A table of Young's modulus, longitudinal speed of sound and volume per atom for crystals of three elements

Here we look at 9 crystals of three elements. For each one, PET-OMat-S calculations in UPET 0.3.1 gave the Young's modulus, longitudinal speed of sound and volume per atom shown in the table.

```
crystal          Young's modulus (GPa)  longitudinal speed of sound (km/s)  volume per atom (Å³)
CaAgPt4 (Cmmm)                   98.56                                 3.4                  19.6
GePb5C4 (Imm2)                  103.30                                 3.7                  21.5
Sc4GaPt3 (R-3m)                  83.02                                 4.1                  18.3
Ti2ZnSn (Pmmm)                  133.25                                 5.1                  17.5
AlCoCu2 (P3m1)                  147.83                                 5.4                  12.3
Co6CuPd (Pmm2)                  199.32                                 5.4                  11.6
Hf5NbN6 (P2/m)                  336.04                                 5.8                  11.6
MnCoB2 (Amm2)                   331.58                                 7.7                   8.0
FeReB8 (C2/m)                   456.71                                 8.7                   7.9
```

Start with the extremes: the volume per atom is largest for GePb5C4, at 21.5 Å³, and smallest for FeReB8, at 7.9 Å³. There is a clear tendency in the table. Crystals whose longitudinal speed of sound is higher usually have a volume per atom that is smaller. CaAgPt4 and GePb5C4 break the rule: GePb5C4 has a higher longitudinal speed of sound (3.7 km/s against 3.4 km/s) and still a larger volume per atom (21.5 Å³ against 19.6 Å³). Averaged over the 3 crystals that contain cobalt, the volume per atom is 10.6 Å³. The remaining crystals average 16.1 Å³.